# Table of volume per atom, formation energy and minimum direct gap for crystals that contain titanium

Calculated volume per atom, formation energy and minimum direct gap are given below for 8 crystals that contain titanium. All values were obtained with r2SCAN using the unnamed plane-wave code.

```
crystal              volume per atom (Å³)  formation energy (eV/atom)  minimum direct gap (eV)
TiZnCu2S4 (I-42m)                   18.82                       -0.92                    0.985
Ca2TiPbO6 (P4/mmm)                  13.11                       -2.47                    2.131
HfTi3O8 (I4/mmm)                     9.60                       -3.19                    1.667
SrCaTi2O6 (I-42m)                   11.55                       -3.44                    2.602
Sr3HfTi2O9 (P4/mmm)                 12.65                       -3.49                    2.465
Sr2ZrTiO6 (Fm-3m)                   13.03                       -3.50                    2.913
Sr2HfTiO6 (Pmm2)                    13.09                       -3.52                    3.184
Ba2HfTiO6 (Fm-3m)                   13.60                       -3.53                    2.899
```

There is a broad tendency for the minimum direct gap to fall as the formation energy rises, with some exceptions. Compare Ca2TiPbO6 and HfTi3O8: the formation energy is higher for Ca2TiPbO6 (-2.47 eV/atom as opposed to -3.19 eV/atom), yet the minimum direct gap of Ca2TiPbO6 is larger, at 2.131 eV against 1.667 eV. The formation energy is highest for TiZnCu2S4, at -0.92 eV/atom, and lowest for Ba2HfTiO6, at -3.53 eV/atom.